# Worked example: minimum direct gaps of crystals of space group I-4 that contain oxygen

Here we look at 8 crystals of space group I-4 that contain oxygen. Their minimum direct gaps, given in the table, come from calculations with PBE carried out in Quantum ESPRESSO. The crystal structures used here had been relaxed beforehand with another method, PBEsol. Only the mean atomic mass does not stem from the calculations, since the formula already determines it.

<table>
<tr><th>crystal</th><th>mean atomic mass (u)</th><th>minimum direct gap (eV)</th></tr>
<tr><td>AlNO4</td><td>17.5</td><td>6.577</td></tr>
<tr><td>BPO4</td><td>17.6</td><td>7.575</td></tr>
<tr><td>BAsO4</td><td>25.0</td><td>4.968</td></tr>
<tr><td>GaPO4</td><td>27.4</td><td>5.131</td></tr>
<tr><td>AlAsO4</td><td>27.7</td><td>4.507</td></tr>
<tr><td>LaScNb2O8</td><td>41.5</td><td>3.611</td></tr>
<tr><td>Zr2HfSiO8</td><td>43.1</td><td>4.280</td></tr>
<tr><td>BaSrHfTiO6</td><td>54.7</td><td>2.652</td></tr>
</table>

The minimum direct gap is largest for BPO4, at 7.575 eV, and smallest for BaSrHfTiO6, at 2.652 eV. Broadly speaking, the crystals with a higher mean atomic mass are those with a smaller minimum direct gap, though the link is a tendency rather than a rule. One exception is BPO4 compared with AlNO4. Its mean atomic mass of 17.6 u exceeds the 17.5 u of AlNO4, while its minimum direct gap of 7.575 eV is larger than the 6.577 eV of AlNO4.